## Crystals that contain oxygen: band gaps

Calculated values of the band gaps follow for 8 crystals that contain oxygen. The method is PBE, and the program is Quantum ESPRESSO. The crystal structures had been relaxed with PBEsol beforehand. Mean atomic masses are obtained from the formulas, independently of any calculation.

\begin{tabular}{lrrr}
\hline
crystal & structure & band gap (eV) & mean atomic mass (u) \\
\hline
NbSO & Pmn2\_1 & 0.00 & 46.99 \\
KClO3 & P2\_1/m & 5.47 & 24.51 \\
La2ScAlO6 & I4/m & 3.57 & 44.58 \\
RuBiO3 & P4mm & 0.00 & 71.61 \\
Sr2ZrTiO6 & P4/mcc & 2.68 & 41.03 \\
ScGaO3 & R3c & 3.98 & 32.54 \\
VWO5 & I4mm & 0.00 & 44.97 \\
Sc3TaO7 & C222\_1 & 3.49 & 38.89 \\
\hline
\end{tabular}

A larger band gap generally goes with a lower mean atomic mass. An exception: La2ScAlO6, with a larger band gap than Sr2ZrTiO6 (3.57 eV against 2.68 eV), has a mean atomic mass of 44.58 u, which is higher than the 41.03 u of Sr2ZrTiO6. The 3 crystals that contain scandium have a mean band gap of 3.68 eV. The others have a mean of 1.63 eV.

The band gaps obtained with PBE usually fall short of measured band gaps.